Point defects in crystals that contain chlorine: gap between filled and empty levels and defect formation energy

For 20 point defects in crystals that contain chlorine, gap between filled and empty levels and defect formation energy were calculated with PBEsol, using VASP. The results are tabulated below.

| crystal | crystal structure | defect | gap between filled and empty levels (eV) | defect formation energy (eV) |
|---|---|---|---|---|
| Pb2BrClF2 | P4mm | Pb-on-Br antisite, cell of 24 atoms | 0.000 | 4.5 |
| CaH2CClO3 | C2/m | Cl-on-Ca antisite, cell of 32 atoms | 0.000 | 10.3 |
| Li8P2BrCl | P2/m | Cl-on-P antisite (site 2 of 2), cell of 24 atoms | 0.000 | 0.0 |
| CsKAg4IBrCl4 | Pm | Li interstitial, cell of 25 atoms | 0.000 | -1.0 |
| AgCl | rock salt | Li interstitial, cell of 33 atoms | 0.000 | -1.0 |
| CsHgCl3 | cubic perovskite | Hg vacancy, cell of 39 atoms | 0.000 | 1.4 |
| Ag5PS4Cl2 | Amm2 | Ag interstitial, cell of 37 atoms | 0.000 | 1.7 |
| NaCl | rock salt | Cu interstitial, cell of 33 atoms | 0.000 | 4.1 |
| LiCl | Immm | Li vacancy, −2% biaxial strain in the (110) plane, cell of 31 atoms | 0.000 | 4.8 |
| Na6MnCl8 | Fm-3m | Cl vacancy (5-fold site), cell of 29 atoms | 0.133 | 4.1 |
| ZrHfN2Cl2 | – | Hf vacancy, sheet, cell of 23 atoms | 0.218 | 12.5 |
| Na6S2ClO8F | Fm-3m | Cl-on-S antisite, cell of 36 atoms | 0.522 | 9.5 |
| Cd2PCl | R3m | Cl-on-P antisite, cell of 28 atoms | 0.603 | -1.7 |
| AlCl3 | – | Al vacancy, sheet, cell of 31 atoms | 0.683 | 8.4 |
| CdHClO | P6_3mc | Cd interstitial, cell of 33 atoms | 0.726 | 2.3 |
| CsRbSnCl6 | F-43m | Sn vacancy, cell of 35 atoms | 0.943 | 7.6 |
| KClO3 | P2_1/m | Cl vacancy, cell of 39 atoms | 1.144 | 1.5 |
| NaAgBrCl | R3m | Br-on-Cl antisite, cell of 28 atoms | 2.102 | 0.2 |
| Sr2H2BrCl | P4mm | Br-on-Cl antisite, cell of 24 atoms | 3.530 | 0.4 |
| Na4Br3Cl | P4/mmm | Xe interstitial, +1% biaxial strain in the (001) plane, cell of 33 atoms | 3.620 | 2.5 |

Mean gap between filled and empty levels: 1.542 eV for the 6 crystals that contain bromine, 0.355 eV for the rest. Defect formation energy and gap between filled and empty levels show no clear relation in this table. Neutral defects only. Each energy assumes atoms are exchanged with the pure elements.